### Crystals that contain germanium and their formation energy, minimum direct gap, effective hole mass and effective electron mass

This update covers 10 crystals that contain germanium, with the formation energy, minimum direct gap, effective hole mass and effective electron mass of each calculated with PBEsol in SIESTA.

\begin{tabular}{lrrrrr}
\hline
crystal & structure & formation energy (eV/atom) & minimum direct gap (eV) & hole mass (mₑ) & electron mass (mₑ) \\
\hline
Si4Ge5Sn & Cm & 0.043 & 0.61 & 0.112 & 0.2 \\
MgGeAs2 & Pna2\_1 & -0.231 & 0.65 & 0.153 & 0.1 \\
Si9Ge & R3m & 0.007 & 1.36 & 0.197 & 0.3 \\
Ge3Pb2C5 & C2 & 0.915 & 1.26 & 0.275 & 0.1 \\
SiGeSnN4 & Cm & -0.368 & 1.08 & 0.654 & 0.3 \\
MgGeN2 & R-3m & -0.638 & 2.53 & 0.666 & 0.4 \\
Si2GeSnSe8 & P2 & -0.294 & 1.23 & 1.497 & 0.4 \\
HfSi2GeO8 & Pm & -2.615 & 1.73 & 1.602 & 0.6 \\
Si2GeSnO8 & P2 & -2.120 & 2.76 & 1.792 & 0.3 \\
PtGeO3 & Cc & -0.773 & 0.69 & 1.794 & 0.8 \\
\hline
\end{tabular}

As a rough rule here, the higher the formation energy, the smaller the effective hole mass. Compare Ge3Pb2C5 with MgGeAs2. The formation energy is higher for Ge3Pb2C5 (0.915 eV/atom against -0.231 eV/atom), but the effective hole mass of Ge3Pb2C5 is larger (0.275 mₑ against 0.153 mₑ). Averaged over the 3 crystals that contain oxygen, the effective hole mass is 1.729 mₑ. The other crystals average 0.508 mₑ. The effective hole mass ranges from 0.112 mₑ for Si4Ge5Sn up to 1.794 mₑ for PtGeO3. Calculations of this kind don't show whether all of these crystals can be made, and some of them exist only on paper.